Using CP2K with PBE, we calculated the density, elastic constant C13, lattice parameter a and elastic constant C12 of 10 crystals of space group P6/mmm. The table summarizes the values.

```
crystal,density (g/cm³),C13 (GPa),a (Å),C12 (GPa)
Li3As,1.8,-0.5,4.5222,9.51
Li3P,1.1,-0.1,4.3739,11.31
Li2Ag,4.1,14.6,4.5010,24.12
Li3N,1.3,6.5,3.6473,30.62
YB2,5.0,80.1,3.3025,50.67
BaSi2,4.2,30.3,4.1766,56.10
HfB2,11.2,120.2,3.1376,60.24
SrSi2,3.5,29.9,4.1449,82.52
CaSi2,2.6,29.1,4.0566,107.19
TaB2,12.3,198.8,3.0882,144.81
```

The highest elastic constant C13 in the table belongs to TaB2 (198.8 GPa), and the lowest belongs to Li3As (−0.5 GPa). The density and the elastic constant C13 mostly move in the same direction. A crystal with a higher density usually also has a higher elastic constant C13. One exception: Li3As has a higher density than Li3P (1.8 g/cm³ against 1.1 g/cm³), while the elastic constant C13 of Li3As is lower (−0.5 GPa against −0.1 GPa).